Crystals of two elements, calculated minimum direct gaps

The minimum direct gaps of 9 crystals of two elements were calculated with SCAN, using VASP, and are given in the table. Before these runs, each structure was relaxed with r2SCAN. The mean atomic mass is fixed by the formula and is not a result of the runs.

| crystal | structure | mean atomic mass (u) | minimum direct gap (eV) |
|---|---|---|---|
| CaH2 | Pnma | 14.0 | 4.231 |
| AlP | zinc blende | 29.0 | 3.912 |
| I2O5 | P2_1/c | 47.7 | 3.112 |
| Nb2O5 | Pbam | 38.0 | 3.024 |
| TiO2 | I4_1/amd | 26.6 | 2.811 |
| ZnS | P6_3mc | 48.7 | 2.682 |
| GeO2 | rutile | 34.9 | 2.264 |
| HfS2 | Fd-3m | 80.9 | 0.913 |
| Nb2Se5 | Pbam | 83.0 | 0.316 |

Crystals with a higher mean atomic mass mostly have a smaller minimum direct gap, with some exceptions. One exception: the mean atomic mass of I2O5 is higher than that of TiO2, 47.7 u against 26.6 u, yet its minimum direct gap, 3.112 eV, is larger than 2.811 eV. Of all entries, CaH2 has the largest minimum direct gap, 4.231 eV, and Nb2Se5 the smallest minimum direct gap, 0.316 eV.